For 10 crystals of space group P-3m1 that contain tin, the Fermi velocity and lattice parameter a were calculated with PBE using CP2K 2026.2 and are given below.

<table>
<tr><th>crystal</th><th>mean Fermi velocity (×10⁵ m/s)</th><th>a (Å)</th></tr>
<tr><td>PdPtSn2</td><td>8.5</td><td>4.20</td></tr>
<tr><td>TiSn</td><td>2.7</td><td>4.42</td></tr>
<tr><td>CuPtSn2</td><td>8.5</td><td>4.23</td></tr>
<tr><td>NiPtSn2</td><td>7.9</td><td>4.13</td></tr>
<tr><td>TaSn</td><td>3.7</td><td>4.45</td></tr>
<tr><td>AuPtSn2</td><td>7.2</td><td>4.33</td></tr>
<tr><td>SiSn</td><td>4.3</td><td>4.23</td></tr>
<tr><td>AgPtSn2</td><td>8.3</td><td>4.29</td></tr>
<tr><td>CuAgSn2</td><td>10.3</td><td>4.33</td></tr>
<tr><td>InAuSn2</td><td>9.0</td><td>4.57</td></tr>
</table>

Knowing the lattice parameter a of a crystal in this table says little about its Fermi velocity. Among these crystals, the lattice parameter a of InAuSn2 is largest, at 4.57 Å. That of NiPtSn2 is smallest, at 4.13 Å.